# Surface energy, work function and mean nearest-neighbour distance of films with (110) faces

The table holds surface energy, work function and mean nearest-neighbour distance for 12 films with (110) faces. The values come from PBEsol calculations run in the unnamed plane-wave code.

| crystal | crystal structure | film | surface energy (J/m²) | work function (eV) | mean nearest-neighbour distance (Å) |
|---|---|---|---|---|---|
| TiTaSi4(110) | F222 | 4.1 Å | 2.2 | 4.18 | 2.50 |
| AlCo(110) | CsCl type | 10.0 Å | 2.4 | 4.96 | 2.41 |
| AlCoAgPt(110) | F-43m | 6.4 Å | 1.6 | 4.89 | 2.53 |
| Th(110) | fcc | 8.8 Å | 1.4 | 3.01 | 3.35 |
| Ni(110) | fcc | 9.8 Å | 2.7 | 4.60 | 2.38 |
| V(110) | bcc | 10.5 Å | 2.7 | 4.87 | 2.48 |
| GaBi(110) | zinc blende | 13.4 Å | 0.4 | 4.12 | 2.73 |
| NiSi(110) | Pnma | 4.2 Å | 2.2 | 4.92 | 2.26 |
| HfPtSi(110) | Pnma | 6.7 Å | 2.4 | 4.16 | 2.48 |
| In(110) | bcc | 7.9 Å | 0.4 | 4.04 | 3.21 |
| SrCu2N2(110) | P2/m | 5.0 Å | 0.2 | 2.65 | 1.98 |
| Li(110) | fcc | 7.6 Å | 0.6 | 3.01 | 3.03 |

The largest work function in the table belongs to AlCo(110) (4.96 eV), the smallest to SrCu2N2(110) (2.65 eV). On the whole, sorting by work function also sorts by surface energy, with some departures. AlCoAgPt(110) and HfPtSi(110) do not fit. The work function is larger for AlCoAgPt(110) (4.89 eV against 4.16 eV), while the surface energy of AlCoAgPt(110) is lower (1.6 J/m² against 2.4 J/m²).